Results table: maximum atomic spin moments of crystals that contain tin

Calculated with PBEsol in VASP 6.6.1, the maximum atomic spin moments of 13 crystals that contain tin are collected in the table below. The column for mean atomic mass follows from each formula and is not an output of the calculations.

```
crystal,structure,mean atomic mass (u),max. spin moment of an atom (μB)
NbVSn2O8,Immm,42.4,1.680
CoSnBi2O6,R3,69.2,2.523
CuSnO3,R32,46.1,0.612
TiSi2SnC2,Imm2,41.1,0.668
CoRu2Sn,P4/mmm,94.9,1.855
FePdSn2,P6/mmm,99.9,2.011
Co3Cu2AgSn2,Pmm2,81.1,1.241
MnIn2SnTe4,I-42m,114.2,4.039
CrSnO3,R3c,43.7,2.403
CoRu2Sn,Pm-3m,94.9,1.972
FeRu2Sn3,Imma,102.4,2.534
VSnN2F2,Pm,39.3,0.947
Cu2SnO4,spinel,44.3,0.611
```

Of all entries, MnIn2SnTe4 has the largest maximum atomic spin moment at 4.039 μB, while Cu2SnO4 has the smallest at 0.611 μB. Crystals with a higher mean atomic mass mostly have a larger maximum atomic spin moment as well, though not in every case. One exception: Co3Cu2AgSn2 has the higher mean atomic mass (81.1 u against 43.7 u for CrSnO3), yet its maximum atomic spin moment (1.241 μB) is smaller than that of CrSnO3 (2.403 μB).